## The elastic constant C12, Poisson's ratio, elastic constant C11 and elastic constant C13 of crystals that contain oxygen

The table below lists the elastic constant C12, Poisson's ratio, elastic constant C11 and elastic constant C13 of 7 crystals that contain oxygen, all calculated with MACE-MPA-0+D3(BJ) in MACE 0.3.16.

| crystal | C12 (GPa) | Poisson's ratio | C11 (GPa) | C13 (GPa) |
|---|---|---|---|---|
| Y3GaO6 (R3) | 139.57 | 0.329 | 257 | 97 |
| Zn4SiGeSn2O12 (R3) | 158.37 | 0.301 | 360 | 128 |
| MgSn7O8 (I4mm) | 81.63 | 0.330 | 98 | 36 |
| LuYAl2O6 (P-3m1) | 121.19 | 0.292 | 246 | 148 |
| SrSc2B2O7 (R32) | 50.00 | 0.389 | 104 | 52 |
| Lu3GaO6 (R3) | 148.29 | 0.312 | 290 | 106 |
| LaTaSiGeO8 (I-4m2) | 73.89 | 0.321 | 359 | 138 |

Of the crystals listed, SrSc2B2O7 has the highest Poisson's ratio (0.389), while the lowest Poisson's ratio belongs to LuYAl2O6 (0.292). Sorting the crystals by Poisson's ratio reveals a general tendency for the elastic constant C13 to be lower where the Poisson's ratio is higher.

A counterexample is provided by SrSc2B2O7, whose Poisson's ratio of 0.389 is higher than the 0.330 of MgSn7O8, while its elastic constant C13 of 52 GPa is higher than that of MgSn7O8, which is 36 GPa. The Poisson's ratio is nearly identical for Y3GaO6 and MgSn7O8, at 0.329 and 0.330, but their elastic constant C13 differs markedly, being 97 GPa and 36 GPa respectively.